**Volume per atom and density computed for a set of crystals that contain carbon**

This table collects calculated volume per atom and density for 20 crystals that contain carbon, obtained with GFN1-xTB in tblite. The mean atomic mass is fixed by the formula of each crystal.

| crystal | mean atomic mass (u) | volume per atom (Å³) | density (g/cm³) |
|---|---|---|---|
| Si8Ge2SnC (Cm) | 41.72 | 20.7 | 3.35 |
| Si7SnC4 (P3m1) | 30.28 | 14.2 | 3.55 |
| ZrSi4C5 (I-4) | 26.36 | 12.1 | 3.62 |
| Si7SnC8 (Cm) | 25.71 | 11.5 | 3.71 |
| Si7Ge2Sn2C (Cm) | 49.27 | 21.4 | 3.82 |
| Si6Ge2SnC5 (R3m) | 35.18 | 14.8 | 3.94 |
| ZrSi4Ge2C3 (P3m1) | 38.49 | 15.7 | 4.06 |
| SiGe5C2 (P3m1) | 51.91 | 19.2 | 4.49 |
| SiGe2C (R3m) | 46.34 | 17.1 | 4.51 |
| Si6PbC7 (R3m) | 32.84 | 12.0 | 4.53 |
| GeC5 (P3m1) | 22.11 | 7.6 | 4.84 |
| Ge7C (P3m1) | 65.05 | 21.5 | 5.03 |
| GeSiC2 (P4/mmm) | 31.18 | 9.9 | 5.25 |
| Ti5VC6 (C2/m) | 30.20 | 9.4 | 5.31 |
| Ti3CN2 (I4/mmm) | 30.60 | 9.4 | 5.40 |
| Ti7C2N5 (C2/m) | 30.65 | 9.4 | 5.41 |
| GeC (R-3m) | 42.32 | 12.9 | 5.44 |
| Ti8CN7 (Cmmm) | 30.81 | 9.3 | 5.51 |
| Ge2C (Fd-3m) | 52.42 | 15.2 | 5.72 |
| HfTi3C3N (R3m) | 46.52 | 10.1 | 7.65 |

Most crystals with a larger volume per atom also show a higher mean atomic mass. Si7SnC8 has a larger volume per atom than Ti8CN7, 11.5 Å³ against 9.3 Å³. Its mean atomic mass is nevertheless lower, 25.71 u against 30.81 u. A similar exception appears for Si7SnC4 relative to HfTi3C3N. Its volume per atom is larger (14.2 Å³ against 10.1 Å³), while its mean atomic mass is lower (30.28 u against 46.52 u). For the 5 crystals that contain titanium, the mean volume per atom is 9.5 Å³, against 15.1 Å³ for the rest. Ge7C has the largest volume per atom in the set, 21.5 Å³, while GeC5 has the smallest volume per atom, 7.6 Å³.